The following table summarises volume per atom and formation energy for 19 crystals that contain antimony. The values were computed in Quantum ESPRESSO at the PBEsol level. Unlike the other values, the mean atomic mass was not calculated but taken from the formula.

\begin{tabular}{lrrr}
\hline
crystal & mean atomic mass (u) & volume per atom (Å³) & formation energy (eV/atom) \\
\hline
Na9SbP2 (Immm) & 32.6 & 22.6 & -0.3188 \\
Na9Sb2P (Immm) & 40.1 & 24.4 & -0.3682 \\
K3Bi2SbO9 (P4/mmm) & 53.4 & 14.3 & -1.2248 \\
CuAgSb2O4 (Pmn2\_1) & 59.9 & 14.2 & -0.7591 \\
Al2Ga2SbAs3 (Pm) & 67.5 & 24.2 & -0.2975 \\
K3SbBr6 (Fm-3m) & 71.8 & 39.0 & -1.3561 \\
MnNi2Sb (Pm-3m) & 73.5 & 13.8 & 0.0240 \\
CoSbSe3 (P4mm) & 83.5 & 21.7 & -0.0518 \\
AlIn4SbAs5P (Cm) & 84.5 & 27.4 & -0.1040 \\
In4Sb2PN (R3m) & 93.5 & 26.8 & 0.1406 \\
AlIn3Sb2As2 (Fmm2) & 95.6 & 29.8 & -0.1461 \\
AlGa2InSb4 (R3m) & 96.0 & 30.2 & -0.0900 \\
Ba2InSbSe5 (Cmc2\_1) & 100.7 & 29.2 & -1.1844 \\
Cd2SbBr (P3m1) & 106.6 & 34.1 & -0.2468 \\
In4Sb3P (Pmm2) & 106.9 & 32.0 & -0.0800 \\
CdSb (Pbca) & 117.1 & 28.4 & -0.0044 \\
Sn2Sb2Te4Se (Cm) & 118.9 & 31.4 & -0.1766 \\
BaCd2Sb2 (P-3m1) & 121.1 & 31.4 & -0.5389 \\
BaSb2 (P2\_1/m) & 127.0 & 33.8 & -0.7553 \\
\hline
\end{tabular}

A larger volume per atom mostly goes with a higher mean atomic mass. One departure from this is found for K3SbBr6 compared with CdSb. The volume per atom is larger for K3SbBr6 (39.0 Å³ against 28.4 Å³), but the mean atomic mass is lower (71.8 u against 117.1 u). The volume per atom is largest for K3SbBr6, with 39.0 Å³, and smallest for MnNi2Sb, with 13.8 Å³.